Table of Poisson's ratio, bulk modulus and shear modulus for crystals that contain tantalum

We calculate the Poisson's ratio, bulk modulus and shear modulus of 6 crystals that contain tantalum with PET-OMAD-S+D3(BJ), using UPET, and collect the results in the table below.

<table>
<tr><th>crystal</th><th>structure</th><th>Poisson's ratio</th><th>bulk modulus (GPa)</th><th>shear modulus (GPa)</th></tr>
<tr><td>NaTaO3</td><td>P4/mbm</td><td>0.1977</td><td>148.64</td><td>112.55</td></tr>
<tr><td>NaTaSeS</td><td>P-6m2</td><td>0.2386</td><td>83.29</td><td>52.73</td></tr>
<tr><td>LiTaO3</td><td>P4/mbm</td><td>0.2390</td><td>162.62</td><td>102.75</td></tr>
<tr><td>KTaO3</td><td>cubic perovskite</td><td>0.2425</td><td>200.30</td><td>124.56</td></tr>
<tr><td>TaNb3P4</td><td>Cc</td><td>0.2758</td><td>198.96</td><td>104.87</td></tr>
<tr><td>Ta3SbO10</td><td>Pm</td><td>0.3567</td><td>203.53</td><td>64.47</td></tr>
</table>

At the top of the range for Poisson's ratio stands Ta3SbO10 with 0.3567. At the bottom stands NaTaO3 with 0.1977. The table shows a tendency for Poisson's ratio and bulk modulus to rise together. The tendency does not hold for NaTaSeS and NaTaO3. With 0.2386 against 0.1977, NaTaSeS has the higher Poisson's ratio, yet its bulk modulus (83.29 GPa) is lower than that of NaTaO3 (148.64 GPa). The Poisson's ratio of NaTaSeS (0.2386) is close to that of LiTaO3 (0.2390), while their bulk moduli differ clearly: 83.29 GPa against 162.62 GPa.